Using Quantum ESPRESSO with PBE, the ionisation energy, electron affinity, minimum direct gap and surface energy were calculated for 10 films with (110) faces that contain chlorine, and the results are collected in the table below.

```
crystal,crystal structure,film,ionisation energy (eV),electron affinity (eV),minimum direct gap (eV),surface energy (J/m²)
K6BrCl5(110),P2/m,7.9 Å,5.3,1.94,3.37,0.4
BaCl2(110),fluorite,15.5 Å,6.2,1.39,4.78,0.2
CsKSnCl6(110),F-43m,11.2 Å,7.2,4.67,2.57,0.1
CsTlICl(110),P4mm,14.1 Å,5.0,1.99,3.05,0.1
KCl(110),CsCl type,16.3 Å,5.6,1.31,4.25,0.2
NaCl(110),rock salt,14.1 Å,6.3,1.96,4.30,0.3
CsRbClF(110),P4mm,9.5 Å,5.6,1.17,4.47,0.1
Na2ClF(110),P4/mmm,10.6 Å,6.7,1.74,5.01,0.0
Rb2BrCl(110),P4/mmm,5.8 Å,5.4,1.54,3.88,0.1
CuCl(110),zinc blende,3.8 Å,4.8,3.35,1.41,0.0
```

The largest minimum direct gap is found for Na2ClF(110) and the smallest for CuCl(110), with values of 5.01 eV and 1.41 eV. Crystals with a larger electron affinity mostly have a smaller minimum direct gap, although this is a tendency and not a strict rule.

Na2ClF(110) departs from this tendency: its electron affinity is larger than that of KCl(110) (1.74 eV against 1.31 eV), yet its minimum direct gap is larger (5.01 eV against 4.25 eV). NaCl(110) and Rb2BrCl(110) also go against the tendency. Although NaCl(110) has a larger electron affinity than Rb2BrCl(110), at 1.96 eV versus 1.54 eV, the minimum direct gap of NaCl(110) is larger, with 4.30 eV against 3.88 eV for Rb2BrCl(110).